# Point defects in crystals that contain bromine: change in volume per atom and distance to the site's neighbours

We calculate the change in volume per atom and distance to the site's neighbours of 14 point defects in crystals that contain bromine with PBE, running GPAW, and collect the results in this table.

| crystal | crystal structure | defect | change in volume (%) | mean distance to neighbours (Å) |
|---|---|---|---|---|
| CsBr | I4/mmm | Te-doped, −1.5% biaxial strain in the (001) plane, cell of 32 atoms | 0.76 | 3.78 |
| CsK3Br4 | Im-3m | 25% Se | −0.64 | 3.58 |
| K4Br3Cl | Pm-3m | S-doped, cell of 32 atoms | −0.14 | 3.29 |
| Tl3Br2Cl | P-6m2 | Pb-doped, −2.4% biaxial strain in the (0001) plane, cell of 24 atoms | −0.18 | 3.19 |
| AlCuAsBr | I2_12_12_1 | 12.5% Pb, −1.6% biaxial strain in the (001) plane | 7.63 | 3.04 |
| NaAgBrCl | R3m | 14.3% Pb | 5.19 | 2.99 |
| WSBr | F-43m | 25% Te | 2.46 | 2.82 |
| LiBr | rock salt | 3.7% Mn | 0.53 | 2.76 |
| Cs2Na2PBr | P4mm | 12.5% Pb | 3.48 | 2.76 |
| Na2BrF | P4/mmm | S-doped, cell of 32 atoms | −0.93 | 2.73 |
| Ti2PBr | P-6m2 | 25% S | −3.04 | 2.61 |
| Li3BrCl2 | P3m1 | Se-doped, cell of 48 atoms | −0.05 | 2.57 |
| Li4BrCl3 | Cmmm | S-doped, cell of 32 atoms | 0.29 | 2.57 |
| Zn2PBr | R3m | S-doped, +1% biaxial strain in the (0001) plane, cell of 28 atoms | −0.22 | 2.38 |

In these data, the distance to the site's neighbours does not follow the change in volume per atom in any clear way. The table's largest change in volume per atom belongs to AlCuAsBr with 12.5% Pb (7.63 %), its smallest to Ti2PBr with 25% S (−3.04 %).